The calculations used SevenNet-0 as implemented in SevenNet. They were carried out for 14 crystals of space group Cm. The table gives the resulting mean nearest-neighbour distance, minimum optical phonon frequency, density and bulk modulus.

\begin{tabular}{lrrrr}
\hline
crystal & mean nearest-neighbour distance (Å) & min. optical phonon at Γ (cm⁻¹) & density (g/cm³) & bulk modulus (GPa) \\
\hline
Sc3MnBC3 & 1.899 & 139.45 & 4.20 & 127.84 \\
Al2NiCu & 2.477 & 111.70 & 5.71 & 135.89 \\
Mg5CuO6 & 2.029 & 103.47 & 3.42 & 121.52 \\
VMo2Si5Ge & 2.576 & 99.96 & 6.14 & 187.74 \\
NiCu2Ir & 2.531 & 93.62 & 12.69 & 188.98 \\
Al3Co2Ag & 2.456 & 91.86 & 6.23 & 136.19 \\
MgGeO3 & 1.847 & 90.13 & 4.27 & 93.36 \\
Al2CuAg & 2.609 & 89.93 & 6.16 & 110.45 \\
Al7As2P3N2 & 2.181 & 84.77 & 3.07 & 96.06 \\
Al3Ga2As2P3 & 2.399 & 75.09 & 3.53 & 78.62 \\
W2MoSi5Ge & 2.618 & 70.37 & 8.94 & 203.20 \\
TaNb3W4Mo4 & 2.707 & 66.39 & 13.05 & 235.55 \\
In6PN5 & 2.222 & 43.09 & 6.22 & 100.13 \\
Sn4Se3S5 & 2.643 & 35.93 & 4.67 & 28.96 \\
\hline
\end{tabular}

The bulk modulus and the density tend to rise together. This holds for most, though not necessarily all, entries. An exception appears with Mg5CuO6 and Sn4Se3S5. With 121.52 GPa, Mg5CuO6 has the higher bulk modulus, while Sn4Se3S5 has 28.96 GPa. The density of Mg5CuO6, 3.42 g/cm³, is lower than the 4.67 g/cm³ of Sn4Se3S5.